Using VASP, the minimum direct gaps of 7 crystals that contain oxygen were calculated with LAK. The results are set out in the table below. All structures had first been relaxed with r2SCAN, and the calculations were then done on them. The mean atomic mass needs no calculation of this kind, since it follows from the formula alone.

```
crystal             mean atomic mass (u)  minimum direct gap (eV)
SnSiO4 (P-42_1m)                   35.13                     3.20
MgZn4O5 (I-4m2)                    36.58                     1.78
HfSiO4 (I4_1/amd)                  45.10                     6.47
BaHfAl2O6 (I-42m)                  46.58                     4.00
LaLuSc2O6 (P4/mmm)                 49.98                     3.25
NaLaHfPbO6 (F-43m)                 64.36                     3.55
HfPbO3 (Imma)                      86.74                     2.97
```

The largest minimum direct gap in the table belongs to HfSiO4, at 6.47 eV, and the smallest to MgZn4O5, at 1.78 eV. Ordering the crystals by minimum direct gap does not bring any evident order to their mean atomic mass. Dividing the table into the 4 crystals that contain hafnium and those that do not gives mean minimum direct gap values of 4.25 eV and 2.74 eV respectively.